Computed density of states near the Fermi level, change in volume per atom and distance to the site's neighbours in point defects in crystals that contain tungsten

The table lists the density of states near the Fermi level, change in volume per atom and distance to the site's neighbours of 9 point defects in crystals that contain tungsten, calculated with r2SCAN in the unnamed plane-wave code.

| crystal | crystal structure | defect | DOS within 0.4 eV of the Fermi level (states/eV per atom) | change in volume (%) | mean distance to neighbours (Å) |
|---|---|---|---|---|---|
| Hf3W3C5 | Cm | 20% B | 0.3 | 2.069 | 2.256 |
| WMoN2 | P-3m1 | Hf-doped, cell of 36 atoms | 0.4 | 1.095 | 2.190 |
| TiTaW2 | P2/m | 6.25% Bi | 0.9 | 1.580 | 3.043 |
| WN | WC type | H-doped, cell of 36 atoms | 0.4 | −0.379 | 2.181 |
| W3Mo2 | I4/mmm | Ta-doped, cell of 25 atoms | 0.4 | 0.460 | 2.757 |
| IrWO4 | I4_1md | 25% Sb | 0.5 | 3.314 | 2.155 |
| HfWO4 | Pc | N-doped, cell of 24 atoms | 0.3 | 0.369 | 2.012 |
| Nb2WSi3C6 | P3m1 | As-doped, cell of 48 atoms | 0.3 | 2.837 | 2.230 |
| W | bcc | 3.12% La | 0.4 | 1.552 | 2.798 |

The largest change in volume per atom in the table belongs to IrWO4 with 25% Sb (3.314 %), the smallest to H-doped WN (−0.379 %). Knowing the change in volume per atom of a crystal in this table says little about its distance to the site's neighbours.